For 13 crystals that contain silver we list here the density of states near the Fermi level and Fermi velocity, which were obtained from calculations with PBE, carried out in FLEUR. It should be said that the structures were not relaxed in these calculations but had been relaxed beforehand with PBEsol. The mean atomic mass in the table is not a result of the calculations but follows directly from the chemical formula.

```
crystal   structure  DOS within 0.2 eV of the Fermi level (states/eV per atom)  mean Fermi velocity (×10⁵ m/s)  mean atomic mass (u)
AgAu2         P-3m1                                                      0.270                          12.888                 167.3
InAgAuSn       P3m1                                                      0.327                          10.592                 134.6
AlAg           P3m1                                                      0.277                           8.071                  67.4
Li3Ag         Fm-3m                                                      0.373                           7.555                  32.2
Ag2SeS         R-3m                                                      0.500                           7.109                  81.7
AlCuAgPt       Pmmm                                                      0.373                           7.044                  98.4
NiAg2Sn     Heusler                                                      0.497                           6.551                  98.3
AgMo3          Cmmm                                                      0.660                           5.913                  98.9
AgMo3        P4/mmm                                                      0.784                           5.469                  98.9
Ag3Rh         P-6m2                                                      0.703                           4.735                 106.6
FeAg           Cmmm                                                      0.809                           3.914                  81.9
TiAgPd2     Heusler                                                      0.993                           3.460                  92.1
LiTiAg2     Heusler                                                      0.996                           2.952                  67.6
```

The density of states near the Fermi level and the Fermi velocity tend to run in opposite directions: where the density of states near the Fermi level is higher, the Fermi velocity is mostly lower. The tendency does not hold everywhere. Compared with AlAg, InAgAuSn has the higher density of states near the Fermi level (0.327 states/eV per atom against 0.277 states/eV per atom) but a Fermi velocity that is higher, 10.592 ×10⁵ m/s against 8.071 ×10⁵ m/s.